## Point defects in crystals that contain bismuth: outward shift of the neighbours, defect formation energy and maximum shift of a host atom

For 11 point defects in crystals that contain bismuth we compute the outward shift of the neighbours, defect formation energy and maximum shift of a host atom with PET-OMat-S+D3(BJ), using UPET 0.3.1, and collect the results in the table below.

| crystal | crystal structure | defect | mean outward shift of neighbours (Å) | defect formation energy (eV) | max. shift of a host atom (Å) |
|---|---|---|---|---|---|
| Bi3Te2Se | P3m1 | Te vacancy (site 4 of 4), cell of 35 atoms | -0.18 | 1.883 | 0.3 |
| BiSb3Te5Se | Cm | Te vacancy (site 3 of 5), cell of 29 atoms | -0.09 | 1.392 | 0.1 |
| Bi4Te3S3 | R3m | Te-on-Bi antisite (site 3 of 4), cell of 30 atoms | -0.09 | 1.547 | 0.3 |
| Bi2Sb2Te3S3 | R3m | Te-on-S antisite (site 3 of 3), cell of 30 atoms | 0.11 | 0.387 | 0.1 |
| Bi5SbTe6 | P3m1 | Te vacancy (site 6 of 6), cell of 35 atoms | -0.16 | 1.853 | 0.3 |
| BiSbTe3 | P2_1/m | Bi-on-Sb antisite, cell of 30 atoms | 0.05 | -0.232 | 0.1 |
| BiSb3Te6 | – | Te vacancy (site 1 of 6), sheet, cell of 19 atoms | -0.09 | 1.319 | 0.2 |
| Y4Bi3Sb | Pm-3m | Sb-on-Bi antisite, cell of 32 atoms | -0.03 | -0.557 | 0.0 |
| Ca2Mg4Bi3As | P3m1 | Mg-on-Ca antisite (6-fold site), cell of 30 atoms | -0.10 | 1.869 | 0.1 |
| Bi2Se2O | – | Se vacancy (1-fold site), sheet, cell of 19 atoms | -1.24 | 1.484 | 1.2 |
| BiSb5Te6Se3 | Cm | Bi-on-Te antisite (site 3 of 6), cell of 30 atoms | -0.10 | 0.403 | 0.1 |

Among these crystals, the Te-on-S antisite in Bi2Sb2Te3S3 has the largest outward shift of the neighbours, 0.11 Å, and the Se vacancy in Bi2Se2O the smallest, -1.24 Å. A higher defect formation energy tends to go with a smaller outward shift of the neighbours in this table. Compare the Mg-on-Ca antisite in Ca2Mg4Bi3As with the Se vacancy in Bi2Se2O. The defect formation energy of the Mg-on-Ca antisite in Ca2Mg4Bi3As is higher (1.869 eV against 1.484 eV), while its outward shift of the neighbours is larger (-0.10 Å against -1.24 Å).

The calculations treat the defects as neutral and take the pure elements as the source and sink of the exchanged atoms.